## Computed volume per atom, band gap on the k-point mesh and maximum atomic spin moment of crystals that contain oxygen

We compute the volume per atom, band gap on the k-point mesh and maximum atomic spin moment of 9 crystals that contain oxygen with PBE+U, using VASP, and collect the results in the table. A gap below 0.1 eV counts as zero. Such calculations cannot settle whether each crystal here can be made, and a few of them exist only on paper.

| crystal | structure | volume per atom (Å³) | gap on the k-point mesh (eV) | max. spin moment of an atom (μB) |
|---|---|---|---|---|
| Li6FeB4O10 | P-1 | 9.8 | 3.9 | 3.75 |
| MnCrSbO6 | P4_2nm | 10.8 | 0.7 | 3.06 |
| LiNbFeO4 | P4_322 | 11.8 | 2.3 | 3.72 |
| Sr2YNi3O8 | P4/mmm | 12.1 | 0.0 | 1.57 |
| V5Ag7O12 | C2 | 12.3 | 0.0 | 1.93 |
| CaCr3NiO8 | R-3m | 13.0 | 0.7 | 2.17 |
| Ni2W2Pb4O13 | Imm2 | 13.8 | 0.0 | 1.80 |
| Ba2VWO6 | Fm-3m | 14.0 | 1.2 | 2.54 |
| La2MnO4 | P4_2/ncm | 15.0 | 1.4 | 4.51 |

Crystals with a larger band gap on the k-point mesh mostly have a larger maximum atomic spin moment as well. Li6FeB4O10 and La2MnO4 run against this tendency: Li6FeB4O10 has the larger band gap on the k-point mesh of the two (3.9 eV against 1.4 eV), yet its maximum atomic spin moment, 3.75 μB, is smaller than that of La2MnO4, 4.51 μB. For the 3 crystals that contain nickel, the mean maximum atomic spin moment is 1.85 μB, while the remaining crystals average 3.25 μB.